**Crystals that contain germanium: density and elastic constant C11**

For 14 crystals that contain germanium, the density and elastic constant C11 were calculated with PET-OMAD-S, using UPET. The results are gathered in the table below. Unlike the other columns, the mean atomic mass does not come from the calculations but from the formula of each crystal.

```
crystal               density (g/cm³)  mean atomic mass (u)  C11 (GPa)
MgGeN2 (R3m)                     4.33                    31      249.4
MgCdGe2O6 (R3)                   5.95                    38      326.6
Ge3N4 (P31c)                     5.22                    39      291.6
Ti3AlGe (Pm-3m)                  4.06                    49      251.4
Ge3Sn3N8 (R-3m)                  7.03                    49      393.0
SiGe (R-3m)                      3.94                    50      144.8
Ge2C (Fd-3m)                     6.07                    52      122.1
Si2Ge2SnC (I-4m2)                4.89                    55      117.2
VPdGe (P4/nmm)                   8.84                    77      197.2
GeSn4C (P3m1)                    6.03                    93       69.7
Ba3Ge2 (P4_32_12)                5.63                   111       50.0
Ge2Pb5C3 (R3m)                   8.88                   122       80.5
Ge6SnPb5 (P-4m2)                 7.07                   133       63.1
Hg2Ge (antifluorite)            11.09                   158       54.0
```

Crystals with a higher elastic constant C11 tend to have a lower mean atomic mass. We should not read too much into this tendency. For Ge3Sn3N8 the elastic constant C11 is 393.0 GPa and for MgGeN2 it is 249.4 GPa, so Ge3Sn3N8 has the higher elastic constant C11. Its mean atomic mass, however, is higher, at 49 u against 31 u. Likewise, VPdGe has a higher elastic constant C11 than Ge2C (197.2 GPa and 122.1 GPa), and still its mean atomic mass is higher, at 77 u for VPdGe and 52 u for Ge2C. Of all the crystals listed, Ge3Sn3N8 has the highest elastic constant C11, at 393.0 GPa. The lowest elastic constant C11 belongs to Ba3Ge2, at 50.0 GPa.